**Survey of lattice parameter a, elastic constant C12 and longitudinal speed of sound in crystals of space group Fm-3m that contain oxygen**

Each row gives the calculated lattice parameter a, elastic constant C12 and longitudinal speed of sound for one of 11 crystals of space group Fm-3m that contain oxygen. The calculations used PBE, run in VASP.

| crystal | a (Å) | C12 (GPa) | longitudinal speed of sound (km/s) |
|---|---|---|---|
| Ba2YNbO6 | 8.504 | 70 | 6.4 |
| HfTiPb2O6 | 8.100 | 106 | 5.3 |
| KLaZr2O6 | 8.327 | 78 | 7.2 |
| Ba2TaBiO6 | 8.689 | 65 | 5.0 |
| SrTi2SnO6 | 7.888 | 109 | 7.5 |
| Ba2LaSbO6 | 8.741 | 63 | 5.5 |
| Sr2TiSnO6 | 8.054 | 90 | 7.1 |
| Na2TaNbO6 | 7.954 | 72 | 7.8 |
| Na2NbSbO6 | 7.925 | 66 | 8.1 |
| Ba2LaNbO6 | 8.737 | 65 | 5.5 |
| NaLaTi2O6 | 7.800 | 106 | 8.0 |

The largest lattice parameter a in the table belongs to Ba2LaSbO6 (8.741 Å), the smallest to NaLaTi2O6 (7.800 Å). The longitudinal speed of sound and the lattice parameter a broadly move in opposite directions across the table. An exception is Ba2YNbO6. With a higher longitudinal speed of sound than HfTiPb2O6 (6.4 km/s and 5.3 km/s), it has the larger lattice parameter a (8.504 Å and 8.100 Å). Another case concerns Ba2LaSbO6 and Ba2TaBiO6. The longitudinal speed of sound is higher for Ba2LaSbO6 (5.5 km/s versus 5.0 km/s), and yet the lattice parameter a of Ba2LaSbO6 (8.741 Å) is larger than that of Ba2TaBiO6 (8.689 Å). Dividing the table by whether the crystals contain barium gives 4 crystals with a mean lattice parameter a of 8.668 Å and a remainder with a mean of 8.007 Å.